### Computed change in volume per atom and distance to the site's neighbours across point defects in crystals that contain silicon

Calculated with optPBE-vdW in VASP 6.6.1, the change in volume per atom and distance to the site's neighbours of 11 point defects in crystals that contain silicon are collected in the table below.

\begin{tabular}{lrrrr}
\hline
crystal & crystal structure & defect & change in volume (\%) & mean distance to neighbours (Å) \\
\hline
Ir3Si & I4/mcm & 12.5\% Ge & 0.5 & 2.5900 \\
Si3N4 & P31c & Mg-doped, cell of 28 atoms & 3.2 & 1.9792 \\
MgCu2SiS4 & Pmn2\_1 & In-doped, cell of 32 atoms & 3.0 & 2.4749 \\
Si & Ia-3 & 1.56\% Bi & 1.3 & 2.7092 \\
ZrCo2Si2 & I4/mmm & V-doped, cell of 25 atoms & -1.3 & 2.9625 \\
FeCo2Si & Heusler & Ge-doped, cell of 32 atoms & 0.7 & 2.4795 \\
SiS2 & CdI2 type & Nb-doped, cell of 27 atoms & 2.4 & 2.4753 \\
PtSi & Pnma & Cd-doped, cell of 32 atoms & 1.3 & 2.8008 \\
CaSiO3 & cubic perovskite & Bi-doped, cell of 40 atoms & 9.3 & 2.0667 \\
SiO2 & I-42d & 12.5\% Fe & 1.4 & 1.7881 \\
HfNi2Si2 & I4/mmm & W-doped, cell of 45 atoms & -0.9 & 2.9630 \\
\hline
\end{tabular}

Crystals with a larger distance to the site's neighbours mostly have a smaller change in volume per atom, though not in every case. Against the tendency, In-doped MgCu2SiS4 shows a larger distance to the site's neighbours than SiO2 with 12.5% Fe (2.4749 Å vs. 1.7881 Å), while its change in volume per atom is larger (3.0 % vs. 1.4 %). Another departure from the trend involves Cd-doped PtSi and Ir3Si with 12.5% Ge. Although the distance to the site's neighbours of Cd-doped PtSi is larger (2.8008 Å versus 2.5900 Å), its change in volume per atom of 1.3 % is larger than the value of 0.5 % for Ir3Si with 12.5% Ge. Distance to the site's neighbours ranges from 1.7881 Å for SiO2 with 12.5% Fe up to 2.9630 Å for W-doped HfNi2Si2.